# Change in volume per atom and distance to the site's neighbours across a set of point defects in crystals that contain tin

The table lists change in volume per atom and distance to the site's neighbours for 14 point defects in crystals that contain tin. All values were calculated with MACE-MPA-0 in MACE.

```
crystal,crystal structure,defect,change in volume (%),mean distance to neighbours (Å)
TiSi2SnO8,Immm,"B-doped, cell of 36 atoms",2.436,1.932
Ba2TiSnO6,Fm-3m,4.17% P,6.884,2.400
SrSnCO,P3m1,"N-doped, cell of 36 atoms",0.303,2.298
SnSiO4,Cmmm,"B-doped, cell of 24 atoms",3.031,1.953
Cu2ZnSnS4,Pmn2_1,"Ga-doped, cell of 32 atoms",0.069,2.344
Mg2SiSnO6,R3,"Au-doped, cell of 40 atoms",2.266,2.302
Si3SnC4,P-43m,"Bi-doped, cell of 64 atoms",0.807,2.199
MgCdSn2O6,R3,12.5% Al,-1.703,1.980
SnC,P6_3mc,"Fe-doped, cell of 32 atoms",-2.008,1.994
CdCu2SnTe4,I-42m,25% S,-8.365,2.447
MgZnSnSe4,I-4,"Au-doped, cell of 35 atoms",-0.020,2.610
Mg2GeSnO6,R3,"Al-doped, cell of 40 atoms",-1.700,1.958
SnO2,P4_2/mnm,"Be-doped, cell of 24 atoms",-1.590,2.154
ZrSn3S8,R-3m,16.7% Ga,-2.397,2.523
```

For Au-doped MgZnSnSe4, the distance to the site's neighbours is 2.610 Å. No other crystal in the table reaches this value. At the other end, B-doped TiSi2SnO8 has the smallest distance to the site's neighbours, 1.932 Å. Knowing the change in volume per atom of a crystal in this table says little about its distance to the site's neighbours. The 8 crystals that contain oxygen have a mean distance to the site's neighbours of 2.122 Å. The other crystals have a mean distance to the site's neighbours of 2.353 Å.